**Computed volume per atom and formation energy of crystals of space group C2/m that contain nitrogen**

VASP calculations at the PBEsol level provide the volume per atom and formation energy listed here for 12 crystals of space group C2/m that contain nitrogen.

```
crystal    volume per atom (Å³)  formation energy (eV/atom)
Ti7NbN8                    9.47                       -1.86
Ta3NbN4                   10.45                       -1.30
Sc3Ga2N5                  10.54                       -1.28
Ga2InN3                   10.59                       -0.01
ZrNb4N5                   10.75                       -1.37
Hf2N2O                    11.59                       -2.34
Y2Sc5N7                   12.09                       -1.99
MgCd2C3N6                 12.31                       -0.20
Y6ScAlN8                  13.20                       -1.74
Y6ScGaN8                  13.34                       -1.63
CaCd2C3N6                 13.46                       -0.29
Y6ScInN8                  13.69                       -1.64
```

For this set of crystals, volume per atom and formation energy vary without any clear connection. Volume per atom rises at each step along Y6ScAlN8 13.20 Å³, Y6ScGaN8 13.34 Å³, Y6ScInN8 13.69 Å³, where one element moves down its group.